This table collects calculated Fermi velocity, density and volume per atom for 14 crystals of space group I4/mmm, obtained with r2SCAN+rVV10 in VASP 6.6.1. Unlike the other columns, the mean atomic mass is not calculated but taken from the formula.

| crystal | mean atomic mass (u) | mean Fermi velocity (×10⁵ m/s) | density (g/cm³) | volume per atom (Å³) |
|---|---|---|---|---|
| In | 115 | 15.932 | 7.399 | 25.770 |
| CdCu2 | 80 | 11.543 | 9.367 | 14.153 |
| GaCu2 | 66 | 11.321 | 8.793 | 12.389 |
| Mg | 24 | 10.620 | 1.811 | 22.285 |
| Cu2Pd | 78 | 9.139 | 10.309 | 12.538 |
| Al2Ni | 38 | 7.952 | 4.801 | 12.989 |
| TaW2 | 183 | 7.794 | 18.604 | 16.323 |
| Hf2Ag | 155 | 5.073 | 12.765 | 20.157 |
| TiAl3 | 32 | 4.987 | 3.435 | 15.566 |
| WGe2 | 110 | 4.715 | 12.186 | 14.949 |
| Pt2Rh | 164 | 3.740 | 18.558 | 14.707 |
| Al2Mo | 50 | 3.264 | 5.495 | 15.100 |
| Cr2Al | 44 | 3.055 | 5.935 | 12.215 |
| VAl3 | 33 | 2.038 | 3.814 | 14.356 |

No clear trend links the Fermi velocity to the volume per atom here.